# Calculated Poisson's ratio and elastic constant C11 of crystals of three elements

The table lists the Poisson's ratio and elastic constant C11 of 9 crystals of three elements, calculated with MACE-MPA-0 in MACE 0.3.16.

| crystal | structure | Poisson's ratio | C11 (GPa) |
|---|---|---|---|
| BaAgBi | P6_3/mmc | 0.227 | 68.8 |
| ZrZn2In | P4/mmm | 0.241 | 163.0 |
| Ta2VC3 | P-3m1 | 0.248 | 589.7 |
| Ba4CaO5 | I4/m | 0.262 | 117.4 |
| MnP2O6 | P-31m | 0.264 | 369.9 |
| Co2NiRu | P3m1 | 0.287 | 374.4 |
| Co2NiPt | R3m | 0.297 | 377.4 |
| FeCu3Sb2 | P4mm | 0.347 | 110.2 |
| PtSn3Te8 | P-3m1 | 0.410 | 66.5 |

The elastic constant C11 varies without a discernible dependence on the Poisson's ratio. A nearly equal Poisson's ratio does not imply a similar elastic constant C11: Ba4CaO5 and MnP2O6 show 0.262 and 0.264, but 117.4 GPa and 369.9 GPa. At the extremes of Poisson's ratio lie PtSn3Te8, with 0.410, and BaAgBi, with 0.227.